### Crystals of space group C2 and their mean nearest-neighbour distance and formation energy

The table lists the mean nearest-neighbour distance and formation energy of 13 crystals of space group C2. We calculate all values with PBEsol in VASP 6.6.1.

| crystal | mean nearest-neighbour distance (Å) | formation energy (eV/atom) |
|---|---|---|
| LaY3Te4O4 | 2.469 | -2.3571 |
| Li4YSbO6 | 2.043 | -2.3184 |
| Al5Sb2AsN2 | 2.123 | -0.4728 |
| Nb4AsP3 | 2.525 | -1.0076 |
| AlIn3Hg2Se8 | 2.543 | -0.4896 |
| Sb4Te3Se3 | 2.740 | -0.0831 |
| Al2GaIn2As5 | 2.491 | -0.3101 |
| Ga3In5Te8 | 2.812 | -0.2215 |
| Cd2Cu3AgSn2Se8 | 2.457 | -0.3253 |
| ZrSi4GeO12 | 1.651 | -2.7273 |
| Al4N3F3 | 1.873 | -2.0154 |
| Mg3Zn3Al4N8 | 1.944 | -0.7945 |
| GePb2O6 | 1.940 | -1.1168 |

The mean nearest-neighbour distance ranges from 1.651 Å for ZrSi4GeO12 up to 2.812 Å for Ga3In5Te8. As a rule, the table shows a larger mean nearest-neighbour distance for crystals whose formation energy is higher.

Mg3Zn3Al4N8 does not follow this trend. Its formation energy is higher than that of LaY3Te4O4 (-0.7945 eV/atom against -2.3571 eV/atom), but its mean nearest-neighbour distance is smaller (1.944 Å against 2.469 Å). Al5Sb2AsN2 and Nb4AsP3 also break the trend. The formation energy of Al5Sb2AsN2 is higher (-0.4728 eV/atom versus -1.0076 eV/atom), yet Al5Sb2AsN2 has a smaller mean nearest-neighbour distance, 2.123 Å against 2.525 Å.